### Calculated effective hole mass and minimum direct gap, crystals that contain yttrium

This table holds effective hole mass and minimum direct gap of 10 crystals that contain yttrium. None of it is measured. I calculated everything with WC in SIESTA. Structural relaxation was done separately, with PBEsol. The mean atomic mass column comes straight from the formula.

| crystal | hole mass (mₑ) | minimum direct gap (eV) | mean atomic mass (u) |
|---|---|---|---|
| YTaO4 (P-4m2) | 1.323 | 2.757 | 55.64 |
| Y2GaInO6 (P-6m2) | 1.148 | 2.582 | 45.83 |
| YAlS3 (Imma) | 0.598 | 1.095 | 42.41 |
| LaYSc2O6 (P3m1) | 1.208 | 3.401 | 41.37 |
| YNbO4 (P2/c) | 1.701 | 3.663 | 40.97 |
| YScGaN3 (Imm2) | 0.504 | 1.547 | 40.93 |
| YSc3InN5 (R3m) | 0.401 | 1.228 | 40.86 |
| YAl2InN4 (R3m) | 0.638 | 1.842 | 39.21 |
| YScAlN3 (Imm2) | 0.381 | 1.018 | 33.81 |
| YAlO3 (Imma) | 0.972 | 4.353 | 32.78 |

Crystals with a larger effective hole mass mostly have a larger minimum direct gap too. Compare YTaO4 and YAlO3. The effective hole mass of YTaO4 is larger (1.323 mₑ against 0.972 mₑ), but its minimum direct gap, 2.757 eV, is smaller than that of YAlO3, 4.353 eV. The minimum direct gap is largest for YAlO3, with 4.353 eV, and smallest for YScAlN3, with 1.018 eV. Averaged over the 5 crystals that contain oxygen, the minimum direct gap is 3.351 eV. For the others it is 1.346 eV.